Transverse speed of sound, net spin moment per atom and volume per atom for a set of crystals of space group Cmmm

I calculated transverse speed of sound, net spin moment per atom and volume per atom for 7 crystals of space group Cmmm with PBE, using VASP 6.6.1. The results are collected in the table below.

| crystal | transverse speed of sound (km/s) | net moment per atom (μB) | volume per atom (Å³) |
|---|---|---|---|
| FeCoF4 | 2.726 | 0.222 | 12.2 |
| Fe5Ni | 3.016 | 2.250 | 11.6 |
| LiFeF4 | 2.971 | 0.833 | 11.4 |
| TaVO4 | 3.591 | 0.333 | 11.3 |
| TaCrO4 | 3.710 | 0.500 | 11.1 |
| MnSnO4 | 3.825 | 0.500 | 11.1 |
| TaNiO4 | 3.135 | 0.191 | 11.0 |

I find the highest transverse speed of sound for MnSnO4 (3.825 km/s) and the lowest for FeCoF4 (2.726 km/s). Crystals with a higher transverse speed of sound mostly have a smaller volume per atom. TaCrO4 and TaNiO4 are an exception. TaCrO4 has the higher transverse speed of sound (3.710 km/s against 3.135 km/s). Yet its volume per atom is larger, at 11.1 Å³ against 11.0 Å³. For the 3 crystals that contain iron, the transverse speed of sound averages 2.904 km/s. For all other crystals in the table it averages 3.565 km/s.